## Germanium vacancies and their outward shift of the neighbours, maximum shift of a host atom and defect formation energy

This page gathers outward shift of the neighbours, maximum shift of a host atom and defect formation energy for 14 germanium vacancies. None of these numbers are measured. They come from r2SCAN calculations run in the unnamed plane-wave code.

| crystal | crystal structure | defect | mean outward shift of neighbours (Å) | max. shift of a host atom (Å) | defect formation energy (eV) |
|---|---|---|---|---|---|
| LiPd2Ge | Heusler | Ge vacancy, cell of 31 atoms | 0.017 | 0.0 | 2.1 |
| Ta4GeC3 | P-43m | Ge vacancy, cell of 63 atoms | -0.088 | 0.1 | 1.9 |
| WSiGe | Cm | Ge vacancy (next to 2 Ge, 3 Si and 5 W), cell of 35 atoms | -0.054 | 0.2 | 1.6 |
| Pt2SiGe | Pmc2_1 | Ge vacancy, cell of 31 atoms | -0.057 | 0.2 | 0.6 |
| Ge7Sn | Amm2 | Ge vacancy (site 5 of 5), cell of 31 atoms | -0.042 | 0.3 | 2.9 |
| SiGe3O8 | C2/m | Ge vacancy (site 1 of 2), cell of 47 atoms | 0.075 | 0.3 | 12.0 |
| Ge2SiN4 | Pm | Ge vacancy (site 1 of 4), cell of 41 atoms | 0.020 | 0.3 | 9.2 |
| Ge3Sn | Pmn2_1 | Ge vacancy (site 5 of 6), cell of 31 atoms | -0.267 | 0.4 | 1.9 |
| Si3Ge2SnC2 | P3m1 | Ge vacancy (site 2 of 2), cell of 31 atoms | -0.300 | 0.4 | 1.9 |
| Si2Ge9C | P3m1 | Ge vacancy (site 2 of 9), cell of 47 atoms | -0.204 | 0.4 | 3.1 |
| Si11Ge3 | Cm | Ge vacancy (site 2 of 3), cell of 55 atoms | -0.301 | 0.4 | 3.8 |
| Si4Ge3C | P-42m | Ge vacancy (site 2 of 2), −3% biaxial strain in the (001) plane, cell of 31 atoms | -0.502 | 0.6 | 1.6 |
| Ge4Se7S | C2 | Ge vacancy (next to 4 Se), cell of 35 atoms | -0.607 | 1.0 | 2.7 |
| Si3Ge | P3m1 | Ge vacancy (site 3 of 4), cell of 47 atoms | -0.577 | 1.9 | 3.3 |

On the whole, a larger maximum shift of a host atom goes with a smaller outward shift of the neighbours in this table. Expect some exceptions. The tendency does not hold for the Ge vacancy in SiGe3O8 and the Ge vacancy in Ta4GeC3. The maximum shift of a host atom of the Ge vacancy in SiGe3O8 is 0.3 Å and that of the Ge vacancy in Ta4GeC3 is 0.1 Å, but the outward shift of the neighbours of the Ge vacancy in SiGe3O8 (0.075 Å) is larger than that of the Ge vacancy in Ta4GeC3 (-0.088 Å). Likewise, the Ge vacancy in Ge2SiN4 and the Ge vacancy in WSiGe do not follow the pattern. Although the maximum shift of a host atom of the Ge vacancy in Ge2SiN4 (0.3 Å) is larger than that of the Ge vacancy in WSiGe (0.2 Å), the outward shift of the neighbours of the Ge vacancy in Ge2SiN4 (0.020 Å) is larger than that of the Ge vacancy in WSiGe (-0.054 Å). The outward shift of the neighbours ranges from -0.607 Å for the Ge vacancy in Ge4Se7S up to 0.075 Å for the Ge vacancy in SiGe3O8.

These are neutral defects. Atoms removed or added are exchanged with the pure elements, and the energies refer to that.